Numerical experiment: electron affinity and ionisation energy of films with (110) faces

For each of 7 films with (110) faces, the electron affinity and ionisation energy were calculated with PBE in GPAW and entered in the table below.

<table>
<tr><th>crystal</th><th>crystal structure</th><th>film</th><th>electron affinity (eV)</th><th>ionisation energy (eV)</th></tr>
<tr><td>VCrO4(110)</td><td>I4_1md</td><td>9.1 Å</td><td>5.966</td><td>6.09</td></tr>
<tr><td>SiO2(110)</td><td>C222_1</td><td>8.8 Å</td><td>4.529</td><td>7.14</td></tr>
<tr><td>AlCuTe2(110)</td><td>I-42d</td><td>10.8 Å</td><td>4.074</td><td>5.04</td></tr>
<tr><td>Mg4SnPb(110)</td><td>–</td><td>10 Å, Sn at the surface</td><td>3.564</td><td>3.60</td></tr>
<tr><td>ScCoTe(110)</td><td>half-Heusler</td><td>8.6 Å</td><td>3.375</td><td>3.50</td></tr>
<tr><td>CsTlICl(110)</td><td>P4mm</td><td>14.1 Å</td><td>2.017</td><td>5.02</td></tr>
<tr><td>BaS(110)</td><td>rock salt</td><td>9.1 Å</td><td>1.727</td><td>3.92</td></tr>
</table>

On the whole, the ionisation energy is higher where the electron affinity is larger. A departure from this is found for Mg4SnPb(110) and CsTlICl(110). Although the electron affinity of Mg4SnPb(110) is larger (3.564 eV versus 2.017 eV), its ionisation energy is lower (3.60 eV versus 5.02 eV). The highest ionisation energy belongs to SiO2(110) (7.14 eV) and the lowest to ScCoTe(110) (3.50 eV).